The band gap, lattice parameter b, density and volume per atom of 6 crystals of space group Immm fill the table below. None of these numbers is measured. VASP 6.6.1 computes them all with PBE+D3.

| crystal | band gap (eV) | b (Å) | density (g/cm³) | volume per atom (Å³) |
|---|---|---|---|---|
| CaMg4O5 | 4.18 | 4.4025 | 3.50 | 10.3 |
| LiC | 3.24 | 4.8001 | 1.39 | 11.4 |
| Mg4HgO5 | 0.83 | 4.3725 | 5.92 | 10.6 |
| Mg4CdO5 | 2.32 | 4.3688 | 4.69 | 10.3 |
| Mg4ZnO5 | 3.25 | 4.2264 | 4.26 | 9.5 |
| KC | 3.29 | 6.0052 | 1.63 | 26.0 |

Between Mg4ZnO5, at 4.2264 Å, and KC, at 6.0052 Å, lie the lattice parameters b of all the other crystals. Where the lattice parameter b is larger, the volume per atom tends to be larger too.

The trend does not hold for CaMg4O5 and Mg4HgO5. The lattice parameter b of CaMg4O5 (4.4025 Å) exceeds that of Mg4HgO5 (4.3725 Å), while the volume per atom of CaMg4O5 (10.3 Å³) is smaller than the 10.6 Å³ of Mg4HgO5. The series Mg4ZnO5 4.2264 Å, Mg4CdO5 4.3688 Å, Mg4HgO5 4.3725 Å changes a single element down its group, and the lattice parameter b increases throughout.